Table of volume per atom, formation energy and minimum optical phonon frequency, crystals of space group P-42_1m

The table below lists volume per atom, formation energy and minimum optical phonon frequency for 6 crystals of space group P-42_1m. All values were calculated with PET-OMat-S in UPET 0.3.1.

| crystal | volume per atom (Å³) | formation energy (eV/atom) | min. optical phonon at Γ (cm⁻¹) |
|---|---|---|---|
| AlAgTe2 | 26.234 | -0.189 | -110 |
| Ag3Se2 | 23.724 | -0.053 | 36 |
| NaPb5 | 34.740 | 0.044 | -38 |
| Au3Se2 | 23.305 | 0.123 | -31 |
| NaSi5 | 18.339 | 0.159 | 75 |
| NaGe5 | 21.657 | 0.029 | 32 |

Sorting by volume per atom roughly reverses the order by minimum optical phonon frequency. A larger volume per atom mostly means a lower minimum optical phonon frequency. Ag3Se2 and Au3Se2 do not fit. With 23.724 Å³ against 23.305 Å³, Ag3Se2 has the larger volume per atom. Its minimum optical phonon frequency, 36 cm⁻¹, is nonetheless higher than that of Au3Se2, -31 cm⁻¹. The volume per atom ranges from 18.339 Å³ for NaSi5 to 34.740 Å³ for NaPb5.

The table lists imaginary frequencies as negative numbers. If one appears, the structure is not stable in this form.